## Crystals of space group F-43m that contain lead and their calculated density, density of states near the Fermi level and lattice parameter a

The table below lists the density, density of states near the Fermi level and lattice parameter a of 7 crystals of space group F-43m that contain lead, as calculated with r2SCAN in GPAW 26.7.0.

| crystal | density (g/cm³) | DOS within 0.2 eV of the Fermi level (states/eV per atom) | a (Å) |
|---|---|---|---|
| Fe2CoPb | 11.007 | 0.82 | 6.11 |
| Li2CuPb | 7.207 | 0.26 | 6.40 |
| Li2AgPb | 7.279 | 0.26 | 6.70 |
| Li2CdPb | 6.706 | 0.11 | 6.91 |
| CdAg2Pb | 10.293 | 0.34 | 7.02 |
| Mg2CdPb | 6.267 | 0.37 | 7.31 |
| Na2CdPb | 6.090 | 0.11 | 7.36 |

A larger lattice parameter a is generally accompanied by a lower density in this table. The tendency does not hold in every case. Compare CdAg2Pb and Li2CuPb: the former has the larger lattice parameter a (7.02 Å against 6.40 Å), but its density is higher (10.293 g/cm³ against 7.207 g/cm³). The 4 crystals that contain cadmium have a mean lattice parameter a of 7.15 Å, the others one of 6.40 Å. The lattice parameter a ranges from 6.11 Å for Fe2CoPb to 7.36 Å for Na2CdPb.